**Notes on elastic constant C44, elastic constant C11 and elastic constant C33 of crystals of space group P4/mmm**

I ran PBEsol calculations in VASP for 15 crystals of space group P4/mmm and collected their elastic constant C44, elastic constant C11 and elastic constant C33 in the table below. The mean atomic mass in the table is not a calculated result. It follows from the formula.

```
crystal     mean atomic mass (u)  C44 (GPa)  C11 (GPa)  C33 (GPa)
HfIr                         185       72.5        304        343
Ta3AlRu2                     129       85.3        403        263
MgHgTe2                      120       17.1         89         95
Sn4Te3Se                     117       16.3         86        140
Zr3Pd5                       101       51.7        204        281
MnZn2Au                       96       65.0        214        138
BaSrAsCl                      84       13.4         63        101
Cu5Ag                         71       82.9        232        170
Cs2AgAsCl6                    66       10.9         72         37
Cu2AgN                        62       12.2        267        200
CuAgCl2                       61        5.9         74         81
Rb2TaNbO6                     54      107.5        415        414
Sr2TiSnO6                     44       95.2        307        317
TiMoC2                        42      186.4        598        729
LuYAl2O6                      41      149.3        413        414
```

Of all entries, TiMoC2 comes out with the highest elastic constant C11 (598 GPa). The lowest elastic constant C11 is that of BaSrAsCl, at 63 GPa. On the whole, the elastic constant C33 is higher where the elastic constant C11 is higher. An exception is Ta3AlRu2: its elastic constant C11 is higher than that of HfIr (403 GPa against 304 GPa), yet its elastic constant C33 is lower (263 GPa against 343 GPa).